### Worked example: minimum direct gap, electron affinity and ionisation energy of films with (001) faces

In this exercise we look at 8 films with (001) faces. For each one, the minimum direct gap, electron affinity and ionisation energy were calculated with PBEsol, using VASP 6.6.1.

| crystal | crystal structure | film | minimum direct gap (eV) | electron affinity (eV) | ionisation energy (eV) |
|---|---|---|---|---|---|
| PtI2(001) | P2_1/c | 6.8 Å | 0.409 | 5.168 | 5.5 |
| Sn3Se2O4(001) | – | 8 Å, Se at the surface | 0.629 | 5.305 | 5.9 |
| Ge(001) | diamond | 17.1 Å, H-capped | 0.647 | 3.773 | 4.4 |
| Sc2SnS2O3(001) | – | 10 Å, S at the surface | 0.798 | 5.689 | 6.4 |
| Mg5Zn2O7(001) | C2/m | 13.2 Å | 2.663 | 2.515 | 4.5 |
| LiScO2(001) | P4_12_12 | 6.6 Å | 3.431 | 1.620 | 5.0 |
| CaI2(001) | Pnnm | 4.5 Å | 4.132 | 2.653 | 6.8 |
| MgF2(001) | rutile | 4.6 Å | 5.743 | 1.837 | 7.5 |

Now compare minimum direct gap with electron affinity. On the whole, the crystals with a larger minimum direct gap are the ones whose electron affinity is smaller. Compare Sc2SnS2O3(001) and PtI2(001). Sc2SnS2O3(001) has the larger minimum direct gap, 0.798 eV against 0.409 eV. But its electron affinity, 5.689 eV, is larger than the 5.168 eV of PtI2(001). Reading down the minimum direct gap column, MgF2(001) has the largest value at 5.743 eV, and PtI2(001) has the smallest at 0.409 eV.